**Crystals of three elements: volume per atom and formation energy**

Calculations with PBEsol+D3(BJ) in SIESTA give the volume per atom and formation energy shown here. The set holds 12 crystals of three elements.

```
crystal,volume per atom (Å³),formation energy (eV/atom)
CsInF3 (Fm-3m),19.826,-2.66
MgHgS2 (I-42d),23.498,-0.93
ZnIn2S4 (spinel),21.126,-0.75
BiSbTe2 (P3m1),31.122,-0.16
ZnGeAs2 (I-42d),22.139,-0.04
Cd2HgS3 (P3m1),24.487,-0.57
BiSbS2 (P3m1),24.441,-0.50
Zn3SeS2 (Imm2),20.161,-0.68
MgHgTe2 (I-42d),33.149,-0.38
AgAuF4 (I4/mcm),13.994,-1.05
Hg3TeS2 (P3m1),27.551,-0.19
Al2AsP (R3m),21.449,-0.44
```

Of all the crystals here, MgHgTe2 has the largest volume per atom. Its value is 33.149 Å³. The smallest volume per atom is that of AgAuF4, 13.994 Å³. Volume per atom and formation energy tend to move together. Where the volume per atom is larger, the formation energy is mostly higher. Take Cd2HgS3 and ZnGeAs2. Cd2HgS3 has the larger volume per atom, 24.487 Å³ against 22.139 Å³. But its formation energy is lower, −0.57 eV/atom against −0.04 eV/atom. Look also at MgHgS2 and Zn3SeS2. With 23.498 Å³, MgHgS2 has the larger volume per atom of the two, while Zn3SeS2 has 20.161 Å³. In formation energy, though, MgHgS2 comes out lower, with −0.93 eV/atom against −0.68 eV/atom for Zn3SeS2. Group the crystals by whether they contain tellurium. There are 3 that do, with a mean volume per atom of 30.607 Å³. The others have a mean of 21.236 Å³.